We calculated the mean nearest-neighbour distance and density of states near the Fermi level of 12 films that contain vanadium with r2SCAN. The runs were done in the unnamed code. The table shows the results.

```
crystal,crystal structure,film,mean nearest-neighbour distance (Å),DOS within 0.2 eV of the Fermi level (states/eV per atom)
VW3Si6Ge2(100),C2/m,11.8 Å,2.5445,0.489
TaNb3V2C6(100),C2/m,13.8 Å,2.1045,0.434
V3Cu2(001),I4/mmm,13.7 Å,2.5319,0.878
HfVO4(010),Cmmm,13.2 Å,1.9212,0.154
TiVGe4(110),F222,6.4 Å,2.5055,0.507
VAl3(100),I4/mmm,3.8 Å,2.6204,1.060
TaNb2VRu4(010),–,"12 Å, V at the surface",2.5686,0.800
VWN2(100),Imm2,7.0 Å,2.0419,0.505
VIr3(111),Cu3Au type,4.4 Å,2.4908,1.187
VP(10-10),NiAs type,13.4 Å,2.3512,0.842
HfVSi4(010),Amm2,7.1 Å,2.4628,0.354
VO2(100),Pnma,18.5 Å,1.8290,0.293
```

The density of states near the Fermi level ranges from 0.154 states/eV per atom for HfVO4(010) to 1.187 states/eV per atom for VIr3(111). Crystals with a higher density of states near the Fermi level mostly have a larger mean nearest-neighbour distance. The tendency does not hold for VIr3(111) and TaNb2VRu4(010). The density of states near the Fermi level of VIr3(111) is higher (1.187 states/eV per atom, against 0.800 states/eV per atom for TaNb2VRu4(010)). Its mean nearest-neighbour distance is smaller (2.4908 Å, against 2.5686 Å).